## Calculated surface energy and mean nearest-neighbour distance, films that contain aluminium

Below are 11 films that contain aluminium with their surface energy and mean nearest-neighbour distance. All values are calculated: MACE-MPA-0, run in MACE 0.3.16.

```
crystal             crystal structure    film  surface energy (J/m²)  mean nearest-neighbour distance (Å)
Al2O3(010)                       Pnnm   9.7 Å                  1.607                                 1.72
Mn2AlCo(110)                    F-43m   4.0 Å                  1.927                                 2.45
Al2CoRh(110)                   P4/mmm   8.3 Å                  1.945                                 2.47
EuAl2GaAs(11-20)                 P3m1   4.2 Å                  0.665                                 2.67
Al4GaP5(100)                    I-4m2   7.8 Å                  0.801                                 2.34
Al3Cu2(10-10)                   P-3m1  10.8 Å                  1.301                                 2.46
AlBP2(11-20)                      R3m   3.5 Å                  0.461                                 1.98
TiAlCoNi(110)                    P4mm   4.2 Å                  1.686                                 2.38
Li3AlGa2Se3S3(010)                 Cm  16.5 Å                  0.315                                 2.46
AlGaAsN(11-20)                   P3m1  10.8 Å                  0.166                                 2.03
Al12Mo(001)                      Im-3  11.3 Å                  1.254                                 2.69
```

Of all entries, Al2CoRh(110) has the highest surface energy (1.945 J/m²) and AlGaAsN(11-20) the lowest (0.166 J/m²). In this table the surface energy does not follow the mean nearest-neighbour distance in any clear way. Crystals that contain cobalt (3 of them) show a mean surface energy of 1.853 J/m². The others show 0.821 J/m². The mean nearest-neighbour distance hardly differs between Al2CoRh(110) (2.47 Å) and Li3AlGa2Se3S3(010) (2.46 Å). The surface energy does: 1.945 J/m² against 0.315 J/m².